Calculated maximum zone-centre phonon frequency without LO shift, density of states near the Fermi level, formation energy and minimum optical phonon frequency for crystals of space group I4/mmm

The table below covers 9 crystals of space group I4/mmm. Its columns give the maximum zone-centre phonon frequency without LO shift, density of states near the Fermi level, formation energy and minimum optical phonon frequency. None of these values was measured. They come from PBE calculations in VASP.

```
crystal   max. phonon at Γ, no LO shift (cm⁻¹)  DOS within 0.2 eV of the Fermi level (states/eV per atom)  formation energy (eV/atom)  min. optical phonon at Γ (cm⁻¹)
Zr5CN4                                     541                                                      0.307                      −1.614                            118.3
LaPd2Si2                                   359                                                      0.518                      −0.933                             98.5
Hf2Ta3C5                                   637                                                      0.287                      −0.800                             93.3
SrGa2Pd2                                   194                                                      0.552                      −0.697                             62.2
RbNi2As2                                   251                                                      0.570                      −0.379                             51.6
SrLi2Si2                                   424                                                      0.392                      −0.316                            126.5
ZrSi3                                      328                                                      0.495                      −0.187                             83.6
CaAl2                                      251                                                      0.438                      −0.134                            162.3
Ga2In3                                     117                                                      0.478                       0.019                             31.1
```

Of all crystals here, RbNi2As2 has the highest density of states near the Fermi level: 0.570 states/eV per atom. Hf2Ta3C5 has the lowest density of states near the Fermi level: 0.287 states/eV per atom. Compare the density of states near the Fermi level with the maximum zone-centre phonon frequency without LO shift. On the whole, a higher density of states near the Fermi level comes with a lower maximum zone-centre phonon frequency without LO shift. Compare LaPd2Si2 with CaAl2. The density of states near the Fermi level is 0.518 states/eV per atom for LaPd2Si2 and 0.438 states/eV per atom for CaAl2. By the tendency, you would expect the opposite of what we find: the maximum zone-centre phonon frequency without LO shift of LaPd2Si2 is higher, 359 cm⁻¹ against 251 cm⁻¹.